We look at 13 point defects in crystals that contain silicon in this table. The distance to the site's neighbours and change in volume per atom were calculated with r2SCAN, using VASP 6.6.1.

| crystal | crystal structure | defect | mean distance to neighbours (Å) | change in volume (%) |
|---|---|---|---|---|
| ZrSiS | P4/nmm | 12.5% Ga | 2.6856 | 0.5 |
| Si5Ge3 | P-43m | 20% In | 2.5403 | 8.5 |
| CoNiSi4 | R-3m | 6.25% Ge | 2.3479 | 1.0 |
| SiGe | Pmna | 25% P, −3% biaxial strain in the (001) plane | 2.3568 | -1.8 |
| Hf5Si3 | P6_3/mcm | 5% Zr | 3.1847 | 0.3 |
| SnSiO4 | P-42_1m | Bi-doped, cell of 24 atoms | 2.1623 | 3.4 |
| CoSi2 | fluorite | Ga-doped, cell of 24 atoms | 2.4894 | 3.2 |
| Si | diamond | Co-doped, cell of 32 atoms | 2.2571 | -1.0 |
| Si2Ge2SnC | P3m1 | 25% Ga | 2.4380 | 0.8 |
| PdPtSi | half-Heusler | Ag-doped, cell of 24 atoms | 2.5301 | 1.0 |
| W3MoSi8 | P2/m | 12.5% As | 2.6579 | 2.1 |
| W3MoSi7Ge | Pm | 7.14% Al | 2.6520 | 0.6 |
| Si4Ge | Cm | Al-doped, cell of 30 atoms | 2.4373 | 0.8 |

There is no clear link between the change in volume per atom and the distance to the site's neighbours here. Hf5Si3 with 5% Zr has the largest distance to the site's neighbours in the table, at 3.1847 Å. Bi-doped SnSiO4 has the smallest distance to the site's neighbours, at 2.1623 Å.